**A table of work function and density of states near the Fermi level for films that contain bismuth**

This table gathers 8 films that contain bismuth and gives the work function and density of states near the Fermi level of each, as PBEsol predicts them in the unnamed code.

| crystal | crystal structure | film | work function (eV) | DOS within 0.2 eV of the Fermi level (states/eV per atom) |
|---|---|---|---|---|
| Ni3Sn3Bi(010) | Cm | 4.1 Å | 4.357 | 0.697 |
| Ti2TaBi(110) | P4/mmm | 4.9 Å | 4.288 | 1.611 |
| Ti10Ta5Bi3Sb2(110) | – | 12 Å, Sb at the surface | 4.285 | 0.868 |
| Nb10Bi6As9P5(010) | – | 8 Å, Bi at the surface | 4.244 | 0.516 |
| FeBi2(101) | I4/mcm | 8.7 Å | 4.019 | 0.953 |
| PtBi2(001) | Pa-3 | 13.4 Å | 3.953 | 0.401 |
| YBi(110) | rock salt | 8.8 Å | 3.853 | 0.304 |
| Y2BiO2(101) | I4/mmm | 7.4 Å | 2.772 | 0.229 |

Crystals with a higher density of states near the Fermi level mostly have a larger work function as well. With a density of states near the Fermi level of 0.953 states/eV per atom, FeBi2(101) outranks Ni3Sn3Bi(010) at 0.697 states/eV per atom. Its work function, however, comes out smaller: 4.019 eV for FeBi2(101) against 4.357 eV for Ni3Sn3Bi(010). The work function ranges from 2.772 eV for Y2BiO2(101) up to 4.357 eV for Ni3Sn3Bi(010).